## Calculated bulk modulus, elastic constant C44 and elastic constant C33 of crystals of space group R3

These are my rVV10 results from the unnamed code for 13 crystals of space group R3, listing the bulk modulus, elastic constant C44 and elastic constant C33 of each.

| crystal | bulk modulus (GPa) | C44 (GPa) | C33 (GPa) |
|---|---|---|---|
| TiCoCl6 | 20.57 | 7 | 31.99 |
| TiGaCl6 | 20.58 | 6 | 28.44 |
| GaAsP2Se6 | 23.90 | 9 | 27.58 |
| GaAsP2Te6 | 24.27 | 14 | 28.38 |
| NiIClO8 | 24.87 | 18 | 32.72 |
| Hf3Te5Se | 28.64 | 13 | 38.40 |
| Zr3Te5Se | 29.07 | 13 | 40.42 |
| Cr2SiGeTe6 | 31.80 | 9 | 32.27 |
| Cr2SiGeSe6 | 37.85 | 8 | 37.64 |
| Mo3Te5Se | 40.12 | 12 | 36.68 |
| Sn3Te5Se | 43.18 | 6 | 58.44 |
| Cr2SiGeS6 | 43.49 | 8 | 41.39 |
| Co3IrSi4 | 215.66 | 90 | 372.68 |

As a rough trend, the entries with a higher bulk modulus also have a higher elastic constant C33. It doesn't hold for every pair. For Mo3Te5Se I get a bulk modulus of 40.12 GPa and an elastic constant C33 of 36.68 GPa, for Zr3Te5Se a bulk modulus of 29.07 GPa and an elastic constant C33 of 40.42 GPa, so Mo3Te5Se has the higher bulk modulus but its elastic constant C33 is lower. The bulk modulus drops steadily along Cr2SiGeS6 43.49 GPa, Cr2SiGeSe6 37.85 GPa, Cr2SiGeTe6 31.80 GPa, where the only change is one element moving down the group. Co3IrSi4 has the highest bulk modulus in the table at 215.66 GPa, and TiCoCl6 has the lowest bulk modulus at 20.57 GPa. I get a mean bulk modulus of 82.20 GPa for the 4 crystals that contain silicon and 28.36 GPa for all others.